# Crystals of space group R-3m: Fermi velocity and density

We calculated the Fermi velocity and density of 14 crystals of space group R-3m with LDA, using VASP, and collected the results in the table below.

```
crystal  mean Fermi velocity (×10⁵ m/s)  density (g/cm³)
BeAl                             12.734             2.40
MgTi                              2.928             3.36
Sc2AsO                            4.297             5.16
GeSn                              5.355             5.64
MgZrSb2                           5.550             6.09
Ga2SbP                            9.612             6.30
Cr2CO                             2.042             6.49
DyY                               0.812             7.31
ZnNi                              4.519             9.14
YHfN2                             9.088             9.95
NiAg                              3.142            10.56
RhRu                              6.451            12.88
NiPt                              3.209            16.54
W2N                               4.122            17.89
```

By density, W2N comes out on top with 17.89 g/cm³ and BeAl at the bottom with 2.40 g/cm³. There is no obvious link between the density and the Fermi velocity here. Crystals that contain nickel (3 of them) average 12.08 g/cm³ in density, against 7.59 g/cm³ for the remainder.